13 films with (11-20) faces are listed below with their band gap, electron affinity and ionisation energy. All values were calculated with r2SCAN+rVV10 in VASP 6.6.1. Geometries come from an earlier relaxation with r2SCAN.

| crystal | crystal structure | film | band gap (eV) | electron affinity (eV) | ionisation energy (eV) |
|---|---|---|---|---|---|
| Ca3SeS2(11-20) | P-6m2 | 8.0 Å | 2.649 | 2.203 | 4.852 |
| ScAl3N4(11-20) | P3m1 | 8.0 Å | 2.891 | 2.234 | 5.125 |
| MgTe(11-20) | wurtzite | 11.4 Å | 3.253 | 2.892 | 6.145 |
| GaBN2(11-20) | P3m1 | 8.6 Å | 2.421 | 2.972 | 5.393 |
| MgZnO2(11-20) | P3m1 | 9.8 Å | 2.535 | 3.322 | 5.857 |
| ZnSiN2(11-20) | P3m1 | 9.1 Å | 1.373 | 3.853 | 5.226 |
| Ga2SbAs(11-20) | P3m1 | 8.3 Å | 1.301 | 3.878 | 5.179 |
| Al3SbAs2(11-20) | P3m1 | 8.3 Å | 1.207 | 4.167 | 5.374 |
| AlGa2As3(11-20) | P3m1 | 10.0 Å | 1.061 | 4.274 | 5.335 |
| InBP2(11-20) | R3m | 7.3 Å | 0.791 | 4.411 | 5.202 |
| GaInAsN(11-20) | P3m1 | 7.5 Å | 0.808 | 4.506 | 5.313 |
| Ga2AsN(11-20) | R3m | 5.4 Å | 0.588 | 4.571 | 5.159 |
| GaAlAs2(11-20) | R3m | 6.0 Å | 0.576 | 4.902 | 5.478 |

MgTe(11-20) has the highest ionisation energy in the table (6.145 eV), and Ca3SeS2(11-20) has the lowest ionisation energy (4.852 eV). In this set, the electron affinity is no guide to the ionisation energy.